## Crystals that contain lanthanum and their calculated formation energy and mean nearest-neighbour distance

I used UPET with PET-OMat-S to calculate the formation energy and mean nearest-neighbour distance of 16 crystals that contain lanthanum, and the table lists the results.

| crystal | structure | formation energy (eV/atom) | mean nearest-neighbour distance (Å) |
|---|---|---|---|
| La2Ir2I | P6_3/mmc | -1.049 | 2.985 |
| La3In4Cl | I4/mcm | -0.902 | 3.042 |
| LaRu2Si2 | I4/mmm | -0.875 | 2.569 |
| LaRhSi3 | I4mm | -0.837 | 2.543 |
| LaFe2AsN | Cmcm | -0.742 | 2.093 |
| La4Pb3 | I-43d | -0.636 | 3.294 |
| LaYAl2Si2 | Imm2 | -0.626 | 2.681 |
| LaGeSn | I-4m2 | -0.598 | 2.886 |
| LaTaZn2N4 | I-4m2 | -0.522 | 2.178 |
| La2Zn6GeSn2 | Amm2 | -0.395 | 2.720 |
| La2Ga5In5Pt | I-4m2 | -0.391 | 2.820 |
| LaTl3 | Cu3Au type | -0.382 | 3.469 |
| La3Sc3Tl2C2 | P-4m2 | -0.376 | 2.598 |
| LaAl2Sb2 | P-3m1 | -0.358 | 2.884 |
| LaHfCoAu | Amm2 | -0.305 | 2.624 |
| NaLaPd10 | P6/mmm | -0.297 | 2.761 |

Among these crystals, the formation energy reaches its maximum of -0.297 eV/atom for NaLaPd10 and its minimum of -1.049 eV/atom for La2Ir2I. In this table, the mean nearest-neighbour distance and the formation energy show no clear relation to each other. Taking the 3 crystals that contain silicon as a group, I obtain a mean formation energy of -0.779 eV/atom, against -0.535 eV/atom for all other entries.